Crystals of space group I-42m: calculated density, elastic constant C11 and elastic constant C44

Gathered in the table are 12 crystals of space group I-42m, together with their density, elastic constant C11 and elastic constant C44 as calculated with UPET using PET-OMat-S.

| crystal | density (g/cm³) | C11 (GPa) | C44 (GPa) |
|---|---|---|---|
| GaAgHg2Te4 | 6.6 | 48.28 | 20.87 |
| Mg2AlCuTe4 | 4.3 | 54.49 | 22.29 |
| GaAgHg2Se4 | 6.6 | 57.98 | 22.34 |
| NaAlHg2S4 | 4.8 | 64.39 | 21.37 |
| GaAgHg2S4 | 6.0 | 68.23 | 25.04 |
| InCd2CuS4 | 4.6 | 73.90 | 30.54 |
| Li2Cu2MoS4 | 3.7 | 76.34 | 22.93 |
| TiCoCu2Se4 | 5.2 | 79.64 | 15.37 |
| In2CdSnP4 | 4.6 | 84.58 | 42.22 |
| Li3PO4 | 2.4 | 121.06 | 62.60 |
| Be3CoO4 | 3.8 | 262.61 | 129.59 |
| Zr2HfSiO8 | 6.6 | 334.94 | 18.76 |

The highest elastic constant C44 in the set belongs to Be3CoO4 (129.59 GPa), and the lowest to TiCoCu2Se4 (15.37 GPa). The data suggest that the density is generally lower in crystals whose elastic constant C44 is higher. One pair that goes against it is GaAgHg2Se4 and TiCoCu2Se4. Although GaAgHg2Se4 has the higher elastic constant C44, 22.34 GPa compared with 15.37 GPa, its density of 6.6 g/cm³ is higher than the 5.2 g/cm³ of TiCoCu2Se4. Another case runs against the tendency. Although the elastic constant C44 of GaAgHg2S4 (25.04 GPa) is higher than that of Mg2AlCuTe4 (22.29 GPa), its density, at 6.0 g/cm³, is higher than the 4.3 g/cm³ found for Mg2AlCuTe4. Averaged over the 3 crystals that contain oxygen, the elastic constant C44 is 70.32 GPa, while the other crystals average 24.77 GPa. A similar elastic constant C44 does not guarantee a similar density: Mg2AlCuTe4 and GaAgHg2Se4, with 22.29 GPa and 22.34 GPa, have densities of 4.3 g/cm³ and 6.6 g/cm³.